### Fermi velocity and density of states near the Fermi level for crystals of the CsCl type

For 8 crystals of the CsCl type, the table gives the Fermi velocity and density of states near the Fermi level, as calculated with PBEsol in SIESTA. Structures: relaxed with PBE before these calculations. The mean atomic mass follows directly from the formula and was not calculated.

```
crystal  mean Fermi velocity (×10⁵ m/s)  mean atomic mass (u)  DOS within 0.2 eV of the Fermi level (states/eV per atom)
AlRh                              5.529                 64.95                                                       0.29
GaNi                              6.661                 64.21                                                       0.46
TaW                               6.867                182.39                                                       0.72
GaRu                              4.713                 85.40                                                       0.92
ScRu                              4.909                 73.01                                                       0.99
AlFe                              3.092                 41.41                                                       1.10
TiIn                              2.320                 81.34                                                       1.58
NiPt                              3.065                126.89                                                       1.76
```

The Fermi velocity tends to be lower where the density of states near the Fermi level is higher. This does not hold for TaW and AlRh. The density of states near the Fermi level of TaW, 0.72 states/eV per atom, exceeds the 0.29 states/eV per atom of AlRh, but the Fermi velocity of TaW is higher: 6.867 ×10⁵ m/s against 5.529 ×10⁵ m/s. The highest Fermi velocity belongs to TaW, at 6.867 ×10⁵ m/s. The lowest belongs to TiIn, at 2.320 ×10⁵ m/s.